Calculations with r2SCAN in the unnamed plane-wave code were carried out for 9 nitrogen-doped crystals, and the resulting distance to the site's neighbours, maximum atomic spin moment and change in volume per atom are tabulated below.

```
crystal   crystal structure                     defect  mean distance to neighbours (Å)  max. spin moment of an atom (μB)  change in volume (%)
SnO2               I4_1/amd  N-doped, cell of 30 atoms                            2.118                              0.73                  0.72
Li2GeO3              Cmc2_1  N-doped, cell of 36 atoms                            1.968                              0.58                  0.91
WMoO6                  P4mm  N-doped, cell of 32 atoms                            1.794                              0.49                  0.30
HfO2                   Pbca  N-doped, cell of 48 atoms                            2.212                              0.58                  0.32
La3Ni2O6             I4/mmm  N-doped, cell of 33 atoms                            2.326                              1.33                  2.25
Li3AsO4              Pmn2_1  N-doped, cell of 32 atoms                            1.966                              0.57                  0.98
CaIrO3                 Cmcm  N-doped, cell of 30 atoms                            1.907                              0.48                  0.20
SrTiO3               I4/mcm  N-doped, cell of 40 atoms                            1.957                              0.55                  0.59
VS2O8                    R3  N-doped, cell of 33 atoms                            1.619                              0.83                 -0.48
```

- The change in volume per atom ranges from -0.48 % for N-doped VS2O8 to 2.25 % for N-doped La3Ni2O6.
- A tendency is seen for the change in volume per atom to be larger in crystals whose distance to the site's neighbours is larger.
- This does not hold for N-doped HfO2 and N-doped Li3AsO4. The distance to the site's neighbours of N-doped HfO2 is larger, 2.212 Å against 1.966 Å, while its change in volume per atom is smaller, 0.32 % against 0.98 %.